Crystals of space group Fm-3m and their calculated mean nearest-neighbour distance, density and formation energy

For 13 crystals of space group Fm-3m, the table gives the mean nearest-neighbour distance, density and formation energy as obtained from SevenNet-l3i5 calculations carried out with SevenNet. The column with the mean atomic mass is taken from the formula of each crystal rather than computed.

```
crystal	mean nearest-neighbour distance (Å)	density (g/cm³)	mean atomic mass (u)	formation energy (eV/atom)
HgGeH6	1.692	5.0	34.91	0.3219
Ca2ScReO6	2.138	5.3	40.73	-2.5542
BaSrRu2O6	2.180	6.7	52.31	-1.7134
CsLiTa2O6	2.196	7.4	59.77	-2.4443
TaTlPb2O6	2.208	9.9	89.57	-1.5446
NaHf2BiO6	2.225	8.2	68.49	-2.5253
RbKZn2F6	2.251	4.3	36.93	-2.5905
ScPb2BiO6	2.257	8.7	76.43	-1.5584
Ba2ScZrO6	2.292	5.5	50.68	-3.0275
BiF3	2.495	9.2	66.49	-2.2263
Ru3Si	2.602	10.1	82.82	-0.1050
Ta3Nb	2.877	14.4	158.94	-0.0045
Ag3Pb	3.004	10.6	132.70	0.0823
```

Of the crystals listed, Ag3Pb has the largest mean nearest-neighbour distance, 3.004 Å, and HgGeH6 the smallest, 1.692 Å. The density and the mean nearest-neighbour distance go roughly hand in hand: a higher density usually comes with a larger mean nearest-neighbour distance. BaSrRu2O6 and RbKZn2F6 go against this trend. BaSrRu2O6 has the higher density of the two (6.7 g/cm³ against 4.3 g/cm³), yet its mean nearest-neighbour distance, 2.180 Å, is smaller than that of RbKZn2F6, 2.251 Å.